Below, density of states near the Fermi level and defect formation energy for 7 point defects in crystals that contain titanium. All of it was calculated in VASP at the PBE level.

| crystal | crystal structure | defect | DOS within 0.4 eV of the Fermi level (states/eV per atom) | defect formation energy (eV) |
|---|---|---|---|---|
| TiIr2RuO8 | Cmm2 | N interstitial, cell of 25 atoms | 0.5 | 3.93 |
| Ti2SiGe | Pmmm | Ge vacancy, cell of 31 atoms | 0.8 | 2.03 |
| Ti5Nb3Si8 | Cmmm | Nb vacancy (next to 2 Nb, 8 Si and 2 Ti), cell of 31 atoms | 0.7 | 1.75 |
| TiSi2 | Fddd | N interstitial, −3% biaxial strain in the (010) plane, cell of 37 atoms | 0.3 | 1.58 |
| Ti4CN3 | Cmmm | C-on-N antisite (site 1 of 2), cell of 32 atoms | 0.4 | 1.58 |
| NaTiO2 | R-3m | Ti vacancy, cell of 27 atoms | 0.3 | 0.85 |
| TiO | P-62m | O vacancy, cell of 35 atoms | 0.2 | 0.01 |

Looking at defect formation energy, the range runs from 0.01 eV for the O vacancy in TiO up to 3.93 eV for the N interstitial in TiIr2RuO8. On the whole, the crystals with a higher defect formation energy are also the ones with a higher density of states near the Fermi level. The N interstitial in TiIr2RuO8 breaks this: its defect formation energy is higher than that of the Ge vacancy in Ti2SiGe, 3.93 eV against 2.03 eV, yet its density of states near the Fermi level is lower, 0.5 states/eV per atom against 0.8 states/eV per atom.